Each row of the table is one of 9 films with (11-20) faces that contain phosphorus. The columns hold mean nearest-neighbour distance and electron affinity, and these were computed in GPAW with PBE.

\begin{tabular}{lrrrr}
\hline
crystal & crystal structure & film & mean nearest-neighbour distance (Å) & electron affinity (eV) \\
\hline
Al3AsP2(11-20) & P3m1 & 5.9 Å & 2.3755 & 5.10 \\
AlGa2AsP2(11-20) & P3m1 & 9.8 Å & 2.3920 & 4.36 \\
Al2GaP3(11-20) & P3m1 & 7.7 Å & 2.3566 & 4.26 \\
ZnSnAsP(11-20) & R3m & 4.1 Å & 2.4389 & 4.18 \\
Al3As2P(11-20) & P3m1 & 4.0 Å & 2.3669 & 3.72 \\
CaCuP(11-20) & P6\_3/mmc & 6.1 Å & 2.4725 & 3.65 \\
AlIn2AsP2(11-20) & P3m1 & 4.2 Å & 2.4380 & 3.58 \\
BaAl2P2(11-20) & P6\_3/mmc & 7.9 Å & 2.4931 & 2.70 \\
K4ZnP2(11-20) & R-3m & 8.5 Å & 2.7789 & 2.50 \\
\hline
\end{tabular}

The mean nearest-neighbour distance is largest for K4ZnP2(11-20) (2.7789 Å) and smallest for Al2GaP3(11-20) (2.3566 Å). Sorting the rows by mean nearest-neighbour distance reveals a pattern. Crystals whose mean nearest-neighbour distance is larger tend to have an electron affinity that is smaller, though not in every case. The tendency does not hold everywhere. Take Al3AsP2(11-20) and Al2GaP3(11-20). The mean nearest-neighbour distance of Al3AsP2(11-20) is 2.3755 Å and that of Al2GaP3(11-20) is 2.3566 Å, so Al3AsP2(11-20) has the larger mean nearest-neighbour distance. Even so, the electron affinity of Al3AsP2(11-20) is larger than that of Al2GaP3(11-20), 5.10 eV compared with 4.26 eV. Although Al3AsP2(11-20) and Al3As2P(11-20) agree closely in mean nearest-neighbour distance (2.3755 Å against 2.3669 Å), they differ clearly in electron affinity. The values are 5.10 eV and 3.72 eV.